VASP 6.6.1 was used with PBE to calculate volume per atom and density. The calculations cover 7 crystals that contain cobalt. The table below gives the results. The chemical formula alone gives the mean atomic mass. It is listed for reference, not as a calculated result.

```
crystal      structure  mean atomic mass (u)  volume per atom (Å³)  density (g/cm³)
Al4CoNi3        P4/mmm                 42.87                  12.0             5.92
CoGe3           P4/mmm                 69.21                  16.2             7.09
CoSn3       Cu3Au type                103.77                  22.2             7.76
Al5Co3Ni2           P1                 42.91                  11.8             6.02
Fe2Co3           P-6m2                 57.70                  11.3             8.48
Fe3Co2            P3m1                 57.08                  11.0             8.64
CoC        zinc blende                 35.47                   9.7             6.07
```

Crystals with a higher mean atomic mass mostly have a larger volume per atom as well. The tendency does not hold for every pair. For Fe2Co3, the mean atomic mass is higher than for Al4CoNi3 (57.70 u and 42.87 u), but the volume per atom is smaller (11.3 Å³ and 12.0 Å³). The largest volume per atom in the table is that of CoSn3, 22.2 Å³. The smallest is that of CoC, 9.7 Å³.